We computed the shear modulus, bulk modulus and density of 14 crystals of space group C2/m with PET-MAD-S 1.6 in UPET 0.3.1. The values are listed below.

```
crystal     shear modulus (GPa)  bulk modulus (GPa)  density (g/cm³)
HfTa3C2                     119              215.51            14.44
HfTaC2                      156              237.22            13.58
WMo3N4                      167              306.23            10.96
CuAu3Sn4                     24               79.84            10.70
WMoSi2Ge2                   157              184.59             9.41
Ta2NbSi6                    136              153.24             7.99
SnPb3Te4                     20               38.60             7.53
Zr8SiCN6                    122              202.16             6.77
Ti2NbN3                     130              259.30             6.42
Si2GeSnO8                   157              259.34             5.66
Cs2BiSbTe4                   13               24.65             5.64
Sb2AsNF                      13               22.69             5.53
TiTaAl6                      96              111.22             5.20
Cs4LiAgBi2                    6               12.06             4.98
```

In most cases, a higher bulk modulus goes together with a higher shear modulus. The trend does not hold for Ti2NbN3 and WMoSi2Ge2. Although Ti2NbN3 has the higher bulk modulus of the two (259.30 GPa against 184.59 GPa), its shear modulus is lower than that of WMoSi2Ge2 (130 GPa against 157 GPa). The tendency is broken again by HfTa3C2 and Ta2NbSi6. For HfTa3C2 we find a higher bulk modulus than for Ta2NbSi6, namely 215.51 GPa against 153.24 GPa, and yet a shear modulus of 119 GPa, which is lower than the 136 GPa found for Ta2NbSi6. Among the crystals in the table, WMo3N4 has the highest bulk modulus (306.23 GPa) and Cs4LiAgBi2 has the lowest bulk modulus (12.06 GPa).

Not all of these crystals are necessarily possible to make. Calculations like these cannot settle that, and some are known only on paper.